## Crystals of three elements: Fermi velocity and density of states near the Fermi level

This table brings together 11 crystals of three elements and their Fermi velocity and density of states near the Fermi level. The numbers come from PBEsol+SOC calculations run in VASP. The crystal structures had been relaxed beforehand with PBE.

\begin{tabular}{lrrr}
\hline
crystal & structure & mean Fermi velocity (×10⁵ m/s) & DOS within 0.2 eV of the Fermi level (states/eV per atom) \\
\hline
NbSiC2 & P3m1 & 3.027 & 0.6 \\
LaCdGe & P-6m2 & 3.881 & 0.6 \\
LaInGe & P-6m2 & 4.754 & 0.3 \\
LaGePb & P-6m2 & 5.028 & 0.6 \\
TaNbC2 & P-6m2 & 5.893 & 0.5 \\
Pt2SiGe & P4/mmm & 5.991 & 0.5 \\
ScZn2Au & Heusler & 6.165 & 0.3 \\
InAlSb2 & Cm & 8.171 & 0.4 \\
Zn2AuPd & Heusler & 10.697 & 0.3 \\
Zn2CuAu & Heusler & 13.147 & 0.2 \\
Zn2AgAu & Heusler & 13.625 & 0.2 \\
\hline
\end{tabular}

The density of states near the Fermi level and the Fermi velocity mostly pull in opposite directions here: a higher density of states near the Fermi level usually comes with a lower Fermi velocity. Pt2SiGe goes against this: its density of states near the Fermi level is higher than that of LaInGe (0.5 states/eV per atom against 0.3 states/eV per atom), yet its Fermi velocity is higher (5.991 ×10⁵ m/s against 4.754 ×10⁵ m/s).